**Sheets that contain hafnium: calculated band gap and ionisation energy**

Using Quantum ESPRESSO at the LDA level, the band gap and ionisation energy were computed for 12 sheets that contain hafnium, and the table below reports them. Structural relaxation was carried out earlier with PBE+D3(BJ), and the relaxed structures served as input for these calculations.

```
crystal             form  band gap (eV)  ionisation energy (eV)
ZrHf2S6         2 layers          0.963                    6.52
ZrHfSe4     single layer          0.324                    5.71
Zr3HfSe8        2 layers          0.221                    5.71
HfPtS4          3 layers          0.750                    6.20
HfSe2           3 layers          0.320                    5.67
ZrHfS4          4 layers          0.849                    6.49
Hf3TeSe5    single layer          0.274                    5.43
ZrHfN2Cl2   single layer          2.060                    6.92
HfTiS4          3 layers          0.170                    6.18
ZrHf2Se6        2 layers          0.291                    5.69
HfBrN           3 layers          1.842                    6.34
ZrHf3Se4S4  single layer          0.529                    5.97
```

For most pairs of crystals in the table, the one whose ionisation energy is higher also has the larger band gap. The tendency does not hold for HfTiS4 and HfSe2. Here the crystal with the higher ionisation energy is HfTiS4 (6.18 eV against 5.67 eV), but the band gap of HfTiS4 (0.170 eV) is smaller than that of HfSe2 (0.320 eV). Looking at the band gap column, ZrHfN2Cl2 stands at the top with 2.060 eV, whereas HfTiS4, at 0.170 eV, has the smallest band gap of the table. If the crystals that contain selenium are taken separately, their 6 values of band gap average 0.327 eV, whereas the others average 1.106 eV.